We consider 13 crystals that contain indium. Their minimum optical phonon frequency, volume per atom and formation energy, given in the table, are results of r2SCAN+rVV10 calculations carried out in VASP 6.6.1.

| crystal | min. optical phonon at Γ (cm⁻¹) | volume per atom (Å³) | formation energy (eV/atom) |
|---|---|---|---|
| ScInN2 (R-3m) | 146.3 | 12.00 | -1.1349 |
| ScInN2 (P4/mmm) | 169.8 | 12.04 | -1.1054 |
| GaInS2 (R3m) | 61.0 | 23.74 | -0.7419 |
| In2SeS (P-6m2) | 19.3 | 27.92 | -0.6884 |
| GaInSe3 (R3m) | 38.3 | 25.50 | -0.6674 |
| GaInSe2 (R3m) | 45.9 | 26.97 | -0.6343 |
| InAgSe2 (P-4m2) | 20.6 | 27.61 | -0.4861 |
| InTe (P6_3/mmc) | 15.5 | 36.08 | -0.4381 |
| InAs (wurtzite) | 39.6 | 28.18 | -0.3507 |
| In2Ge2Te5 (P-3m1) | 27.1 | 29.36 | -0.2304 |
| InAlSb2 (P-4m2) | 49.6 | 31.89 | -0.2049 |
| GaInSb2 (P3m1) | 29.4 | 31.67 | -0.1639 |
| InBSbP (R3m) | 66.2 | 21.73 | 0.0389 |

A higher minimum optical phonon frequency is generally accompanied by a smaller volume per atom in this table. Consider, as a counterexample, InAlSb2 and InAgSe2. The minimum optical phonon frequency is 49.6 cm⁻¹ for InAlSb2 and 20.6 cm⁻¹ for InAgSe2, whereas the volume per atom is 31.89 Å³ and 27.61 Å³, so the volume per atom of InAlSb2 is larger despite its higher minimum optical phonon frequency. The tendency also fails for GaInSb2 compared with In2SeS. The minimum optical phonon frequency of GaInSb2 is higher, 29.4 cm⁻¹ as opposed to 19.3 cm⁻¹, yet GaInSb2 has the larger volume per atom, 31.67 Å³ as against 27.92 Å³. Among these crystals, ScInN2 (P4/mmm) has the highest minimum optical phonon frequency and InTe the lowest.